Calculated density and formation energy of crystals of space group P3m1 that contain selenium

With vdW-DF-cx in SIESTA 5.4.2, the density and formation energy were calculated for 12 crystals of space group P3m1 that contain selenium. The table collects the results. Of the listed quantities, only the mean atomic mass is not a calculated result, since the formula fixes it.

| crystal | density (g/cm³) | formation energy (eV/atom) | mean atomic mass (u) |
|---|---|---|---|
| TiTa2Mo2Se10 | 7.314 | −0.72 | 93 |
| Hg6Se5S | 7.624 | −0.25 | 136 |
| Sr3SiSe | 3.668 | −0.93 | 74 |
| HfPd4Te5Se5 | 7.754 | −0.37 | 109 |
| Zr2TiTa2Se10 | 6.682 | −1.11 | 92 |
| MgZn3Se4 | 4.565 | −0.77 | 67 |
| ZrPd4Te5Se5 | 7.348 | −0.39 | 103 |
| BeCdSeS | 4.694 | −0.63 | 58 |
| Zn6Se5S | 4.965 | −0.63 | 68 |
| BiAsSe2 | 6.835 | −0.22 | 110 |
| TaMoTeSe3 | 7.994 | −0.60 | 107 |
| Cd6Se5S | 5.354 | −0.58 | 92 |

Crystals with a higher density mostly have a higher mean atomic mass as well, though the rule does not hold for every pair. Against this tendency, ZrPd4Te5Se5 has a higher density than BiAsSe2 (7.348 g/cm³ against 6.835 g/cm³) but a lower mean atomic mass (103 u against 110 u). BiAsSe2 is the less dense of the two even though its atoms are heavier. The reason is that they take up more room, with a volume per atom of 26.837 Å³ against 23.349 Å³ for ZrPd4Te5Se5. BeCdSeS and Sr3SiSe form a further exception. The density of BeCdSeS, 4.694 g/cm³, is higher than the 3.668 g/cm³ of Sr3SiSe, whereas the mean atomic mass of BeCdSeS, 58 u, is lower than the 74 u of Sr3SiSe. Although the atoms of Sr3SiSe are heavier than those of BeCdSeS, Sr3SiSe has the lower density. Its volume per atom of 33.496 Å³, compared with 20.556 Å³, explains this fully. The highest density in the table belongs to TaMoTeSe3, at 7.994 g/cm³, and the lowest to Sr3SiSe, at 3.668 g/cm³.